**Crystals of space group P-3m1 and their calculated minimum optical phonon frequency, mean nearest-neighbour distance and band gap**

Each of the 6 crystals of space group P-3m1 in the table was calculated with AM05 using VASP 6.6.1, and the columns give their minimum optical phonon frequency, mean nearest-neighbour distance and band gap.

| crystal | min. optical phonon at Γ (cm⁻¹) | mean nearest-neighbour distance (Å) | band gap (eV) |
|---|---|---|---|
| Al3Ru2 | 156.1 | 2.493 | 0.00 |
| Al3Pd2 | 149.4 | 2.533 | 0.00 |
| GaInCu2O4 | 42.5 | 1.901 | 0.49 |
| Rb2PdC2 | 35.9 | 2.172 | 1.53 |
| Rb2PtC2 | 35.0 | 2.173 | 1.07 |
| Cs2PtC2 | 24.8 | 2.234 | 1.16 |

If the crystals are compared in pairs, the one with the higher minimum optical phonon frequency mostly has the smaller band gap. The trend does not hold for Rb2PdC2 and Rb2PtC2. With 35.9 cm⁻¹, Rb2PdC2 has the higher minimum optical phonon frequency (against 35.0 cm⁻¹ for Rb2PtC2), but its band gap is larger: 1.53 eV against 1.07 eV. Averaged over the 3 crystals that contain carbon, the minimum optical phonon frequency is 31.9 cm⁻¹. For the remaining crystals the mean is 116.0 cm⁻¹.